Maximum zone-centre phonon frequency without LO shift, minimum optical phonon frequency and volume per atom across crystals of three elements

Below are BLYP+D3(BJ) values of maximum zone-centre phonon frequency without LO shift, minimum optical phonon frequency and volume per atom for 7 crystals of three elements, obtained with SIESTA.

| crystal | max. phonon at Γ, no LO shift (cm⁻¹) | min. optical phonon at Γ (cm⁻¹) | volume per atom (Å³) |
|---|---|---|---|
| Ba2PI (R-3m) | 217 | 61 | 39.8 |
| In2TeSe (P-6m2) | 214 | 27 | 32.3 |
| Ga4Se3S (R3m) | 325 | 32 | 23.8 |
| Mg2PI (R-3m) | 320 | 38 | 22.9 |
| Ag3PS4 (I-42m) | 472 | -35 | 21.7 |
| KNaH2 (P4/mmm) | 915 | 84 | 17.0 |
| NaNO2 (Imm2) | 1264 | 152 | 12.9 |

Crystals with a larger volume per atom mostly have a lower maximum zone-centre phonon frequency without LO shift. The trend does not hold for Ba2PI and In2TeSe: with a larger volume per atom (39.8 Å³ against 32.3 Å³), Ba2PI has a higher maximum zone-centre phonon frequency without LO shift (217 cm⁻¹ against 214 cm⁻¹). The mean maximum zone-centre phonon frequency without LO shift is 336 cm⁻¹ for the 3 crystals that contain phosphorus and 680 cm⁻¹ for all others. NaNO2 has the highest maximum zone-centre phonon frequency without LO shift (1264 cm⁻¹), In2TeSe the lowest (214 cm⁻¹). Imaginary phonon frequencies appear in the table with a negative sign. Their presence indicates that this form of the structure is not stable.